## Results for crystals that contain lead: band gaps

The table lists the band gaps of 10 crystals that contain lead, calculated with vdW-DF-cx in VASP. The crystal structures had been relaxed beforehand with PBEsol. Unlike the other columns, the mean atomic mass does not come from the calculations but from the formula.

```
crystal    structure  mean atomic mass (u)  band gap (eV)
Zr3HfPb8          Cm                   176          0.000
Pb6C5           C2/m                   118          0.000
ZrHf3Pb8          Cm                   190          0.000
NbMnPb         P-62m                   118          0.000
HfPb2           Cmcm                   198          0.000
ZnPbSe2          R3m                   108          0.524
CdPbSe2         P3m1                   119          0.855
CaTi2PbO6     P4/mmm                    44          1.918
HfTiPb2O6     P4/mmm                    74          2.302
CaZr2PbO6     P4/mmm                    53          2.885
```

Across the table, the mean atomic mass largely falls as the band gap rises. Compare CdPbSe2 and Pb6C5: band gap 0.855 eV and 0.000 eV, mean atomic mass 119 u and 118 u. Despite the larger band gap, CdPbSe2 has the higher mean atomic mass. Crystals that contain oxygen, 3 in total, average 2.368 eV in band gap. The remaining crystals average 0.197 eV.